The values in the table below are the densities of states near the Fermi level of 9 crystals that contain selenium, calculated with WC using SIESTA. Before these calculations, the structures were relaxed with PBE+D3(BJ). The mean atomic mass in the table is not a result of the calculations but follows directly from the formula.

| crystal | structure | DOS within 0.2 eV of the Fermi level (states/eV per atom) | mean atomic mass (u) |
|---|---|---|---|
| HfVSe2S2 | P-3m1 | 0.4 | 75 |
| ZrVSe2S2 | P-3m1 | 0.4 | 61 |
| TiWSe3S | P3m1 | 0.3 | 83 |
| VPtSe4 | P2/m | 0.5 | 94 |
| VSnSe2S2 | P-3m1 | 0.6 | 65 |
| VPtSe2S2 | P-3m1 | 0.5 | 78 |
| TaBiSe4 | P-6m2 | 0.8 | 118 |
| PtSnSe4 | P-3m1 | 0.2 | 105 |
| MoSnSe2S2 | P3m1 | 0.3 | 73 |

The highest density of states near the Fermi level belongs to TaBiSe4 and the lowest density of states near the Fermi level belongs to PtSnSe4, with values of 0.8 states/eV per atom and 0.2 states/eV per atom. Sorting the table by density of states near the Fermi level does not bring the mean atomic mass into any recognisable order.

These calculations do not settle whether each of these crystals can be made, and some of them exist only on paper.